**Minimum direct gaps computed for crystals that contain oxygen**

For 12 crystals that contain oxygen we compute the minimum direct gaps with LDA, using ABINIT 10.8.3, and collect the results in the table below. The crystal structures used here come from an earlier relaxation with r2SCAN. We derive the mean atomic mass from the formula alone, not from the calculations.

| crystal | structure | minimum direct gap (eV) | mean atomic mass (u) |
|---|---|---|---|
| SiO2 | P4_12_12 | 5.5 | 20 |
| Mg4TiSiO8 | F-43m | 4.6 | 22 |
| SiGeO4 | P2_1 | 4.4 | 27 |
| ZrHf3O8 | P-4m2 | 4.3 | 63 |
| Y3ScO6 | P3m1 | 4.1 | 41 |
| ZrO2 | fluorite | 3.7 | 41 |
| ZrO2 | P2_1/c | 3.6 | 41 |
| LiInO2 | R-3m | 2.5 | 38 |
| Rb2NbSbO6 | Fm-3m | 2.0 | 48 |
| PbTiO3 | cubic perovskite | 1.6 | 61 |
| Ba3In2O6 | I4/mmm | 1.4 | 67 |
| Ca4As2O | I4/mmm | 1.3 | 47 |

SiO2 shows the largest minimum direct gap in the table (5.5 eV), while Ca4As2O shows the smallest (1.3 eV). The table shows a general tendency for the mean atomic mass to drop as the minimum direct gap grows. ZrHf3O8 and LiInO2 depart from the trend. With a minimum direct gap of 4.3 eV, ZrHf3O8 exceeds LiInO2 (2.5 eV), yet the mean atomic mass of ZrHf3O8, 63 u, is higher than that of LiInO2, 38 u.